Listed below are the elastic constant C13, bulk modulus, elastic constant C11 and volume per atom of 14 crystals of space group I-42d. All values were calculated with SevenNet-0 using SevenNet.

```
crystal,C13 (GPa),bulk modulus (GPa),C11 (GPa),volume per atom (Å³)
Ga2GeSe,29.90,37.18,51,24.581
Ga2GeS,34.53,41.92,51,22.877
LiGaS2,33.27,38.67,54,20.454
CdGeAs2,42.06,48.72,61,26.414
Al2GeSe,38.57,48.19,67,23.801
GaInAs2,37.17,47.89,71,26.593
ZnGeAs2,48.59,57.82,74,23.545
MgSiAs2,47.24,58.52,81,24.135
GaAlAs2,47.85,62.52,92,23.652
CdSiP2,57.61,68.73,99,21.675
MgSiP2,57.55,70.32,106,21.201
MgGeN2,126.01,147.85,217,12.067
BeGeN2,153.41,196.81,277,9.359
MgSiN2,148.86,173.07,280,10.808
```

The bulk modulus ranges from 37.18 GPa for Ga2GeSe to 196.81 GPa for BeGeN2. The elastic constant C13 mostly increases along with the bulk modulus. MgSiAs2 does not follow this tendency. Compared with ZnGeAs2, it has the higher bulk modulus (58.52 GPa against 57.82 GPa), but the lower elastic constant C13 (47.24 GPa against 48.59 GPa). The mean bulk modulus is 172.58 GPa for the 3 crystals that contain nitrogen and 52.77 GPa for all others in the table. Replacing one element by the next in its group gives the series MgSiN2 173.07 GPa, MgSiP2 70.32 GPa, MgSiAs2 58.52 GPa. The bulk modulus decreases throughout.